This table covers densities for 9 crystals that contain sulfur. The numbers come from calculations. They were run in CP2K with rev-vdW-DF2. The mean atomic mass is known from the formula alone. The calculations do not produce it.

<table>
<tr><th>crystal</th><th>structure</th><th>density (g/cm³)</th><th>mean atomic mass (u)</th></tr>
<tr><td>Cd4Hg2Te4SeS</td><td>C2</td><td>6.09</td><td>122.69</td></tr>
<tr><td>WMo3S8</td><td>P6_3/mmc</td><td>5.64</td><td>60.68</td></tr>
<tr><td>CdHg5S6</td><td>P31m</td><td>6.77</td><td>108.98</td></tr>
<tr><td>Pb2TeS</td><td>P4/mmm</td><td>7.39</td><td>143.51</td></tr>
<tr><td>PtSnSe3S</td><td>P3m1</td><td>6.98</td><td>97.13</td></tr>
<tr><td>Mg2Sn2TeSe2S</td><td>Pmmm</td><td>4.85</td><td>75.45</td></tr>
<tr><td>PbS</td><td>rock salt</td><td>7.25</td><td>119.63</td></tr>
<tr><td>W3SnS8</td><td>Imm2</td><td>6.62</td><td>77.23</td></tr>
<tr><td>ZrMo2SnS8</td><td>P2</td><td>4.45</td><td>54.86</td></tr>
</table>

Among these crystals, Pb2TeS has the highest density. ZrMo2SnS8 has the lowest one. The mean atomic mass and the density tend to rise together. A higher mean atomic mass usually comes with a higher density. Some crystals may not follow. Not every pair fits. Cd4Hg2Te4SeS has the higher mean atomic mass, 122.69 u compared with 97.13 u for PtSnSe3S. Its density, 6.09 g/cm³, is lower than the 6.98 g/cm³ of PtSnSe3S. The atoms of Cd4Hg2Te4SeS are heavier than those of PtSnSe3S. Still, Cd4Hg2Te4SeS is less dense. Its volume per atom is 33.480 Å³. For PtSnSe3S it is 23.119 Å³. Density is mean atomic mass divided by volume per atom. So this difference in volume explains the result.